This section reports band gap, electron affinity and ionisation energy of 15 films with (100) faces that contain oxygen, computed with HSE06@PBE in GPAW. Structures were taken from a prior relaxation with PBE.

```
crystal       crystal structure    film  band gap (eV)  electron affinity (eV)  ionisation energy (eV)
TeO3(100)                  Pnma  13.2 Å           1.67                     8.7                    10.3
HfGeO4(100)                Cmmm  16.5 Å           2.56                     6.5                     9.1
ZrGeO4(100)                Cmmm  13.2 Å           2.71                     6.3                     9.0
ZnO(100)               P4_2/mnm   8.4 Å           2.79                     4.4                     7.2
InHO2(100)               Pmn2_1  10.0 Å           3.04                     4.8                     7.8
AlBiO3(100)                C2/m  11.8 Å           3.66                     3.2                     6.9
HgWTeO6(100)            P-42_1m   8.0 Å           3.73                     4.9                     8.6
RbAlO2(100)              Pna2_1   8.5 Å           3.74                     0.7                     4.4
Nb2O5(100)                 C2/m   6.5 Å           3.98                     3.1                     7.1
CdSO4(100)               Pmn2_1  16.4 Å           4.63                     4.4                     9.0
LiSiNO(100)              Pca2_1   5.2 Å           4.75                     2.0                     6.8
ZrO2(100)              I4_1/amd   8.1 Å           5.74                     2.2                     8.0
ZrHfO4(100)               I-4m2   8.0 Å           5.86                     2.1                     8.0
HfO2(100)              P4_2/mnm   4.9 Å           5.87                     3.1                     8.9
CO2(100)               P4_12_12   8.2 Å           7.31                     3.5                    10.8
```

The band gap and the electron affinity broadly move in opposite directions: a larger band gap usually comes with a smaller electron affinity. The tendency does not hold for CO2(100) compared with RbAlO2(100). With a larger band gap (7.31 eV, against 3.74 eV for RbAlO2(100)), CO2(100) has a larger electron affinity, 3.5 eV against 0.7 eV. HgWTeO6(100) and RbAlO2(100) have nearly the same band gap (3.73 eV and 3.74 eV) but clearly different electron affinities (4.9 eV and 0.7 eV). CO2(100) has the largest band gap in this set (7.31 eV). The smallest value is that of TeO3(100) (1.67 eV).